### Lattice parameter b and density of states near the Fermi level across crystals of space group Cmmm that contain carbon

This table holds lattice parameter b and density of states near the Fermi level for 10 crystals of space group Cmmm that contain carbon. The values come from LAK calculations in VASP.

```
crystal  b (Å)  DOS within 0.2 eV of the Fermi level (states/eV per atom)
ZrHf3C4  9.366                                                      0.112
ZrTi3C4  8.930                                                      0.125
ZrNb3C4  9.175                                                      0.347
Ta3AlC4  8.898                                                      0.252
Ta3NbC4  8.987                                                      0.309
V4CN3    8.319                                                      0.728
Nb4CN3   8.947                                                      0.370
TiTa3C4  8.931                                                      0.298
Ta4CN3   8.920                                                      0.306
ZrTa3C4  9.102                                                      0.277
```

The largest lattice parameter b belongs to ZrHf3C4, the smallest to V4CN3. Across these entries, density of states near the Fermi level and lattice parameter b vary without a clear connection. The lattice parameter b shows no steady direction in the series V4CN3 8.319 Å, Nb4CN3 8.947 Å, Ta4CN3 8.920 Å, where one element moves down a group. Mean lattice parameter b: 8.729 Å for the 3 crystals that contain nitrogen, 9.056 Å for the rest.